Listed below are 12 films that contain strontium with their density of states near the Fermi level and work function, all calculated in Quantum ESPRESSO with PBE.

| crystal | crystal structure | film | DOS within 0.2 eV of the Fermi level (states/eV per atom) | work function (eV) |
|---|---|---|---|---|
| Sr2CuBr2O2(100) | I4/mmm | 4.0 Å | 0.240 | 5.4 |
| SrAu2(11-20) | P6/mmm | 12.0 Å | 0.289 | 3.5 |
| SrAg2(110) | Imma | 4.1 Å | 0.342 | 3.0 |
| Sr2N(11-20) | R-3m | 9.6 Å | 0.411 | 2.3 |
| SrHfRu2Ge2(100) | Pmn2_1 | 4.4 Å | 0.527 | 3.0 |
| SrPtSi(001) | P2_13 | 9.8 Å | 0.537 | 3.3 |
| SrLaGe4(11-20) | – | 8 Å, La at the surface | 0.551 | 3.9 |
| Sr2Pb3(100) | P4/mbm | 12.6 Å | 0.587 | 3.1 |
| SrCu2O3(100) | Cmmm | 6.0 Å | 0.650 | 4.0 |
| SrZrAl2Ge2(010) | Imm2 | 6.4 Å | 0.717 | 3.7 |
| SrSi(100) | Cmcm | 7.2 Å | 0.765 | 3.3 |
| SrFe2BiAs(101) | – | 8 Å, Bi at the surface | 0.855 | 4.2 |

The density of states near the Fermi level and the work function vary here without a clear connection.